## Calculated distance to the site's neighbours and density of states near the Fermi level of point defects in crystals that contain germanium

The following table gives calculated values for the distance to the site's neighbours and density of states near the Fermi level of 13 point defects in crystals that contain germanium. All values come from r2SCAN calculations performed in GPAW.

```json
[
  {"crystal": "Si6GeC5", "crystal structure": "Pmm2", "defect": "20% B", "mean distance to neighbours (Å)": 2.03, "DOS within 0.4 eV of the Fermi level (states/eV per atom)": 0.05},
  {"crystal": "LiAlGe", "crystal structure": "half-Heusler", "defect": "As-doped, cell of 48 atoms", "mean distance to neighbours (Å)": 2.64, "DOS within 0.4 eV of the Fermi level (states/eV per atom)": 0.10},
  {"crystal": "ZnGeH6", "crystal structure": "R-3", "defect": "Li-doped, cell of 32 atoms", "mean distance to neighbours (Å)": 1.97, "DOS within 0.4 eV of the Fermi level (states/eV per atom)": 0.11},
  {"crystal": "Si4Ge2SnC3", "crystal structure": "P3m1", "defect": "25% Ga", "mean distance to neighbours (Å)": 2.08, "DOS within 0.4 eV of the Fermi level (states/eV per atom)": 0.13},
  {"crystal": "Si4GeSn3", "crystal structure": "P-43m", "defect": "As-doped, cell of 32 atoms", "mean distance to neighbours (Å)": 2.50, "DOS within 0.4 eV of the Fermi level (states/eV per atom)": 0.16},
  {"crystal": "Ge", "crystal structure": "Ia-3", "defect": "As-doped, cell of 32 atoms", "mean distance to neighbours (Å)": 2.54, "DOS within 0.4 eV of the Fermi level (states/eV per atom)": 0.24},
  {"crystal": "SiGe2Sn", "crystal structure": "Pm", "defect": "16.7% Sb", "mean distance to neighbours (Å)": 2.80, "DOS within 0.4 eV of the Fermi level (states/eV per atom)": 0.25},
  {"crystal": "W2Mo2Si5Ge3", "crystal structure": "Amm2", "defect": "16.7% Sn", "mean distance to neighbours (Å)": 2.78, "DOS within 0.4 eV of the Fermi level (states/eV per atom)": 0.26},
  {"crystal": "Pt8Si3Ge", "crystal structure": "C2/m", "defect": "16.7% Ga", "mean distance to neighbours (Å)": 2.53, "DOS within 0.4 eV of the Fermi level (states/eV per atom)": 0.28},
  {"crystal": "Ni4Si3Ge", "crystal structure": "R3", "defect": "25% Fe", "mean distance to neighbours (Å)": 2.57, "DOS within 0.4 eV of the Fermi level (states/eV per atom)": 0.36},
  {"crystal": "Si7Ge", "crystal structure": "R-3m", "defect": "Sb-doped, cell of 32 atoms", "mean distance to neighbours (Å)": 2.68, "DOS within 0.4 eV of the Fermi level (states/eV per atom)": 0.42},
  {"crystal": "BaAlGe", "crystal structure": "P-6m2", "defect": "Sn-doped, +2.25% biaxial strain in the (0001) plane, cell of 24 atoms", "mean distance to neighbours (Å)": 2.74, "DOS within 0.4 eV of the Fermi level (states/eV per atom)": 0.48},
  {"crystal": "Hf3Ge2", "crystal structure": "P4/mbm", "defect": "16.7% Zr", "mean distance to neighbours (Å)": 2.81, "DOS within 0.4 eV of the Fermi level (states/eV per atom)": 0.59}
]
```

A larger distance to the site's neighbours is usually accompanied by a higher density of states near the Fermi level in this table. An exception is As-doped LiAlGe compared with As-doped Si4GeSn3. Its distance to the site's neighbours is larger: 2.64 Å versus 2.50 Å. Its density of states near the Fermi level is lower: 0.10 states/eV per atom versus 0.16 states/eV per atom.